## Comparison of crystals of space group P-4m2 by volume per atom, formation energy and net spin moment per atom

The volume per atom, formation energy and net spin moment per atom of 7 crystals of space group P-4m2 follow, all computed in VASP 6.6.1 with PBE+U.

| crystal | volume per atom (Å³) | formation energy (eV/atom) | net moment per atom (μB) |
|---|---|---|---|
| MnFe8Co3O16 | 11.14 | −1.682 | 0.93 |
| Cs3KMn2F12 | 20.19 | −2.923 | 0.33 |
| CsNa3V2F12 | 16.03 | −3.039 | 0.11 |
| CsK3V2F12 | 18.13 | −3.166 | 0.11 |
| CsRb3V2F12 | 19.55 | −3.180 | 0.11 |
| BaMn4O6 | 12.46 | −1.921 | 0.05 |
| MnFeF4 | 12.09 | −2.719 | 0.00 |

The net spin moment per atom ranges from 0.00 μB for MnFeF4 to 0.93 μB for MnFe8Co3O16. Knowing the volume per atom of a crystal here says little about its net spin moment per atom.